We calculated the formation energy, mean nearest-neighbour distance and density of 9 crystals that contain silver with PBE. The calculations used VASP 6.6.1. The table gives the results.

| crystal | formation energy (eV/atom) | mean nearest-neighbour distance (Å) | density (g/cm³) |
|---|---|---|---|
| AlAgSe2 (I-42d) | -0.62 | 2.4878 | 4.810 |
| AlAgSb4O12 (P2/m) | -1.37 | 2.0166 | 6.081 |
| AgAs2 (Pa-3) | 0.19 | 2.5168 | 6.730 |
| AlCu4Ag (Pm) | -0.04 | 2.5659 | 7.983 |
| CuAg2O2 (R-3m) | -0.22 | 2.2189 | 8.279 |
| AlAg5 (P2/m) | -0.04 | 2.8419 | 8.999 |
| Ag4Bi (Ccce) | 0.12 | 2.8780 | 9.657 |
| NiAg3 (Pmm2) | 0.18 | 2.7882 | 9.875 |
| SrAg2Au3 (Cmmm) | -0.40 | 2.9216 | 11.248 |

The density is highest for SrAg2Au3, at 11.248 g/cm³, and lowest for AlAgSe2, at 4.810 g/cm³. A trend links the two properties. When the mean nearest-neighbour distance is larger, the density is usually higher as well. An exception is AgAs2. Its mean nearest-neighbour distance of 2.5168 Å is larger than the 2.2189 Å of CuAg2O2. Its density of 6.730 g/cm³ is lower than the 8.279 g/cm³ of CuAg2O2.